## Crystals of space group I-4: calculated elastic constant C33 and density

For 6 crystals of space group I-4, the elastic constant C33 and density were calculated with AM05, using SIESTA 5.4.2. The results are given in the table below.

| crystal | C33 (GPa) | density (g/cm³) |
|---|---|---|
| BAsO4 | 103.8 | 3.627 |
| Ga2CdO4 | 62.6 | 5.178 |
| Ga2CdS4 | 54.2 | 3.978 |
| GaCuBTe4 | 52.4 | 5.986 |
| BBiO4 | 32.6 | 5.750 |
| CaIn2Te4 | 15.9 | 5.235 |

The highest elastic constant C33 in the table belongs to BAsO4, at 103.8 GPa, and the lowest to CaIn2Te4, at 15.9 GPa. The density broadly runs against the elastic constant C33: where the elastic constant C33 is higher, the density is mostly lower. An exception is found in GaCuBTe4 and CaIn2Te4: although the elastic constant C33 of GaCuBTe4 is higher (52.4 GPa against 15.9 GPa), its density is higher than that of CaIn2Te4 (5.986 g/cm³ against 5.235 g/cm³).